Listed below are the volume per atom and density of 6 crystals that contain carbon, as calculated in VASP with SCAN. The mean atomic mass listed in the table is not a result of the calculations but follows directly from the chemical formula.

```json
[
  {"crystal": "Ta6NbC7", "structure": "R-3m", "volume per atom (Å³)": 11.01, "mean atomic mass (u)": 90, "density (g/cm³)": 13.6},
  {"crystal": "Si2C", "structure": "I4_1/amd", "volume per atom (Å³)": 13.04, "mean atomic mass (u)": 23, "density (g/cm³)": 2.9},
  {"crystal": "Si4GeC3", "structure": "Amm2", "volume per atom (Å³)": 12.57, "mean atomic mass (u)": 28, "density (g/cm³)": 3.6},
  {"crystal": "Ni2BC", "structure": "Amm2", "volume per atom (Å³)": 7.92, "mean atomic mass (u)": 35, "density (g/cm³)": 7.3},
  {"crystal": "Hf2CN", "structure": "P4/mmm", "volume per atom (Å³)": 11.80, "mean atomic mass (u)": 96, "density (g/cm³)": 13.5},
  {"crystal": "Si5C", "structure": "I-4m2", "volume per atom (Å³)": 16.38, "mean atomic mass (u)": 25, "density (g/cm³)": 2.6}
]
```

As a general tendency, rather than a rule, the crystals with a larger volume per atom are those with a lower density. The tendency does not hold for Ta6NbC7 and Ni2BC. The volume per atom is 11.01 Å³ for Ta6NbC7 and 7.92 Å³ for Ni2BC, but the density of Ta6NbC7, 13.6 g/cm³, is higher than the 7.3 g/cm³ of Ni2BC. The greater density of Ta6NbC7 compared with Ni2BC follows entirely from its heavier atoms. The mean atomic mass of Ta6NbC7 is 90 u, whereas that of Ni2BC is 35 u, and this difference outweighs the larger volume per atom of Ta6NbC7, since density equals mean atomic mass divided by volume per atom. The 3 crystals that contain silicon have a mean volume per atom of 14.00 Å³, against 10.24 Å³ for the remaining crystals. The volume per atom ranges from 7.92 Å³ for Ni2BC to 16.38 Å³ for Si5C.